For this table we took 7 crystals of space group Cmcm and ran LDA calculations in SIESTA to get their mean nearest-neighbour distance and effective electron mass.

| crystal | mean nearest-neighbour distance (Å) | electron mass (mₑ) |
|---|---|---|
| BaSO4 | 1.69 | 0.487 |
| Pb3SO6 | 1.89 | 0.690 |
| K2SiO3 | 2.01 | 0.431 |
| LiBiSCl2 | 2.51 | 0.414 |
| MgS | 2.53 | 0.475 |
| PbS | 2.72 | 0.136 |
| InI | 3.19 | 0.171 |

Looking down the effective electron mass column, Pb3SO6 came out on top with 0.690 mₑ, while PbS was at the other end with 0.136 mₑ. On the whole, effective electron mass and mean nearest-neighbour distance pulled in opposite directions here. Where the effective electron mass was larger, the mean nearest-neighbour distance was mostly smaller. One exception was Pb3SO6 against BaSO4. Pb3SO6 had the larger effective electron mass (0.690 mₑ against 0.487 mₑ), yet its mean nearest-neighbour distance was larger, 1.89 Å against 1.69 Å. When we split the table, the 3 crystals that contain oxygen averaged an effective electron mass of 0.536 mₑ and the rest one of 0.299 mₑ.